Below are the Poisson's ratio, transverse speed of sound, elastic constant C44 and longitudinal speed of sound of 14 crystals that contain lanthanum, all calculated with PBEsol using VASP.

```
crystal	Poisson's ratio	transverse speed of sound (km/s)	C44 (GPa)	longitudinal speed of sound (km/s)
LaZnHg2 (Heusler)	0.4380	0.91	8	2.73
La2MoO6 (P-31m)	0.3815	2.62	56	5.98
LaHg3 (Cu3Au type)	0.3721	1.18	25	2.61
LaNbGe2O8 (I-4m2)	0.3379	3.38	52	6.84
LaAl4 (I4/mmm)	0.3225	2.76	29	5.39
La2ZrPbO6 (R-3)	0.2966	2.54	39	4.72
CaLaAlO4 (I4mm)	0.2692	4.13	98	7.35
La2Bi (I4/mmm)	0.2615	1.91	26	3.36
RbLaSe2 (R-3m)	0.2594	2.03	20	3.57
Ca3La3CdPb (R-3m)	0.2594	1.82	20	3.20
LaAlO3 (cubic perovskite)	0.2252	4.61	160	7.74
LaMg2Al3 (P6/mmm)	0.2243	3.41	40	5.73
LaYAl2O6 (Fm-3m)	0.2230	4.88	157	8.17
LaI (NiAs type)	0.2203	2.25	57	3.76
```

Of the crystals in the table, LaYAl2O6 has the highest longitudinal speed of sound, at 8.17 km/s, and LaHg3 has the lowest longitudinal speed of sound, at 2.61 km/s. The transverse speed of sound and the longitudinal speed of sound tend to move together in this set: crystals with a higher transverse speed of sound usually have a higher longitudinal speed of sound. LaHg3 does not follow this: its transverse speed of sound is higher than that of LaZnHg2 (1.18 km/s against 0.91 km/s), yet its longitudinal speed of sound is lower (2.61 km/s against 2.73 km/s).